What follows is a table of 11 crystals of space group R-3m that contain sulfur together with their density and volume per atom. The values are not measured but calculated, using SevenNet-l3i5 as implemented in SevenNet. Of the quantities in the table, only the mean atomic mass is not a calculated result, being given by the formula of each crystal.

```
crystal   mean atomic mass (u)  density (g/cm³)  volume per atom (Å³)
MnS                         43             4.31                 16.78
NaTiS2                      34             3.03                 18.49
NaInS2                      50             3.88                 21.61
Ge5Te2S3                    71             5.19                 22.85
CdPbS2                      96             6.69                 23.80
KInS2                       55             3.68                 24.59
KYS2                        48             3.03                 26.30
YTlS2                       89             5.56                 26.68
TlBiS2                     119             7.12                 27.84
KBiS2                       78             4.65                 27.89
CsLuS2                      93             5.48                 28.20
```

The largest volume per atom in the table belongs to CsLuS2 and the smallest to MnS, the two values being 28.20 Å³ and 16.78 Å³. Comparing the mean atomic mass with the volume per atom, one finds that the two mostly rise together, a higher mean atomic mass going with a larger volume per atom in most of the table. A departure from this tendency is seen for Ge5Te2S3 and KYS2. Of the two, Ge5Te2S3 has the higher mean atomic mass, 71 u compared with 48 u, whereas its volume per atom, 22.85 Å³, is smaller than the 26.30 Å³ of KYS2.